The following table covers 12 crystals with the rock-salt structure. Their lattice parameter a, density of states near the Fermi level and Fermi velocity are not measured values but results of PBEsol calculations that I carried out with VASP 6.6.1. The mean atomic mass follows directly from the formula and does not depend on the calculations.

```
crystal  a (Å)  DOS within 0.2 eV of the Fermi level (states/eV per atom)  mean Fermi velocity (×10⁵ m/s)  mean atomic mass (u)
PrN      4.975                                                      3.398                             0.6                 77.46
GaSe     5.430                                                      0.400                            10.2                 74.35
TmN      4.753                                                      3.868                             0.7                 91.47
GaBi     5.886                                                      0.567                            12.5                139.35
CuS      4.808                                                      0.500                             7.9                 47.80
RhTe     5.391                                                      0.786                             6.9                115.25
PdH      4.072                                                      0.234                             7.7                 53.71
HfO      4.507                                                      0.462                             7.6                 97.24
GaSi     5.168                                                      0.416                            13.7                 48.90
FeSi     4.643                                                      1.400                             2.5                 41.97
NiSb     5.181                                                      0.629                             8.9                 90.23
KS       6.317                                                      3.448                             1.2                 35.58
```

Among these crystals, the Fermi velocity reaches its maximum of 13.7 ×10⁵ m/s for GaSi and its minimum of 0.6 ×10⁵ m/s for PrN. Crystals with a higher density of states near the Fermi level mostly have a lower Fermi velocity.

Compared with PdH, GaBi has a higher density of states near the Fermi level, 0.567 states/eV per atom against 0.234 states/eV per atom. Its Fermi velocity, however, is higher: 12.5 ×10⁵ m/s for GaBi and 7.7 ×10⁵ m/s for PdH. NiSb and HfO form another exception. In my results the density of states near the Fermi level of NiSb is 0.629 states/eV per atom and that of HfO is 0.462 states/eV per atom, making it the higher density of states near the Fermi level of the two. The Fermi velocity of NiSb, however, is 8.9 ×10⁵ m/s, which is higher than the 7.6 ×10⁵ m/s found for HfO.